Calculated net spin moment per atom and volume per atom for crystals of three elements

The rows hold 10 crystals of three elements. Their net spin moment per atom and volume per atom are calculated values, obtained with PBE in VASP 6.6.1.

```
crystal	structure	net moment per atom (μB)	volume per atom (Å³)
In2Fe21P6	Fm-3m	1.4	12.3
FeBrCl	P4/nmm	1.3	22.2
Mn2Ni3Ag3	P-4m2	1.2	14.2
Y3Al2Fe6	Im-3m	0.9	16.6
TiCrN2	P6_3/mmc	0.5	9.2
MnZn5Te6	P3m1	0.4	30.0
Mg3Cu4O7	R3m	0.1	11.9
KNi2Pb9	P6/mmm	0.0	30.7
Cr3Re3C	Fd-3m	0.0	12.1
SrCo6Si6	Ibam	0.0	13.0
```

The volume per atom ranges from 9.2 Å³ for TiCrN2 to 30.7 Å³ for KNi2Pb9. The volume per atom does not follow the net spin moment per atom in any clear way.